For 11 point defects in crystals that contain molybdenum, the table gives the change in volume per atom and density of states near the Fermi level as calculated with PBEsol in VASP 6.6.1.

| crystal | crystal structure | defect | change in volume (%) | DOS within 0.4 eV of the Fermi level (states/eV per atom) |
|---|---|---|---|---|
| ZrMoCS | P-6m2 | 12.5% P | -0.2 | 0.5 |
| TiMo3C2N2 | P-3m1 | 25% O | -0.1 | 0.4 |
| Mo | bcc | 6.25% W | 0.1 | 0.6 |
| W7Mo | C2/m | Ta-doped, cell of 24 atoms | 0.4 | 0.5 |
| Mo2C | Pbcn | B-doped, cell of 24 atoms | 0.6 | 0.5 |
| W3MoSi7Ge | Pm | 7.14% Al | 0.7 | 0.2 |
| TiAl6Mo | P4/mmm | Sc-doped, −1.2% biaxial strain in the (001) plane, cell of 32 atoms | 0.8 | 0.3 |
| Cu2Ru3Mo | P-6m2 | 8.33% Au | 1.0 | 1.0 |
| TiMoSi2 | Pmn2_1 | 12.5% Zr | 1.4 | 0.6 |
| WMo3 | Immm | 16.7% Ta | 1.6 | 0.5 |
| WMoSi3Ge | P4mm | In-doped, cell of 24 atoms | 2.0 | 0.2 |

No consistent trend links the change in volume per atom to the density of states near the Fermi level among the crystals listed. Of all crystals listed, In-doped WMoSi3Ge shows the largest change in volume per atom, at 2.0 %, while ZrMoCS with 12.5% P shows the smallest, at -0.2 %.